**Data on crystals that contain magnesium: effective electron mass, mean nearest-neighbour distance and density**

Below are the effective electron mass, mean nearest-neighbour distance and density of 9 crystals that contain magnesium. All values come from PBEsol calculations run in Quantum ESPRESSO 7.5. Calculations of this kind do not show whether all of these crystals can be made. Some exist only on paper.

```
crystal              electron mass (mₑ)  mean nearest-neighbour distance (Å)  density (g/cm³)
Mg4HgS5 (R3m)                      0.20                               2.4555              3.3
Mg2ZrTiO6 (I4/m)                   0.36                               2.0061              4.2
Mg2Cd2HgS5 (R3m)                   0.13                               2.4854              4.4
Ca2Mg2CdO5 (Immm)                  0.34                               2.1992              4.5
Mg3Zn2O5 (I4/mmm)                  0.27                               2.1101              4.9
Mg2Cd3Te5 (R3m)                    0.10                               2.8007              5.0
Mg2Cd4Te3Se3 (P3m1)                0.09                               2.6646              5.0
MgCd2Te3 (Imm2)                    0.10                               2.7952              5.1
LaMgScO4 (I4mm)                    0.63                               1.9722              5.3
```

LaMgScO4 has the largest effective electron mass, 0.63 mₑ, while Mg2Cd4Te3Se3 has the smallest, 0.09 mₑ. Where the effective electron mass is larger, the mean nearest-neighbour distance is mostly smaller. The tendency does not hold for Mg2Cd3Te5 and Mg2Cd4Te3Se3. Although the effective electron mass of Mg2Cd3Te5, 0.10 mₑ, is larger than that of Mg2Cd4Te3Se3, 0.09 mₑ, its mean nearest-neighbour distance of 2.8007 Å is larger than the 2.6646 Å of Mg2Cd4Te3Se3. Of the crystals, 4 contain oxygen. Their mean effective electron mass is 0.40 mₑ, compared with 0.12 mₑ for the remainder.